Calculated values of formation energy, net spin moment per atom and mean nearest-neighbour distance are tabulated for 6 crystals of space group C2/m. The method is PBE and the program VASP. Unlike the other columns, the mean atomic mass comes directly from the formula.

| crystal | formation energy (eV/atom) | mean atomic mass (u) | net moment per atom (μB) | mean nearest-neighbour distance (Å) |
|---|---|---|---|---|
| Na2CoPbO4 | −1.149 | 47.01 | 0.4 | 2.230 |
| Li2VMn3O8 | −1.992 | 25.54 | 0.4 | 1.927 |
| MnPt3O8 | −0.792 | 64.01 | 0.3 | 1.962 |
| FeNiPd2O4 | −0.798 | 48.92 | 0.2 | 1.948 |
| Al5Co2Ir3 | −0.804 | 82.94 | 0.0 | 2.524 |
| MnSnS2 | −0.421 | 59.44 | 0.0 | 2.683 |

MnSnS2 has the highest formation energy in the table (−0.421 eV/atom) and Li2VMn3O8 the lowest (−1.992 eV/atom). Where the formation energy is higher, the net spin moment per atom is mostly smaller. Compare MnPt3O8 with Al5Co2Ir3: the formation energy is −0.792 eV/atom and −0.804 eV/atom respectively, so MnPt3O8 has the higher formation energy, yet its net spin moment per atom is larger (0.3 μB against 0.0 μB).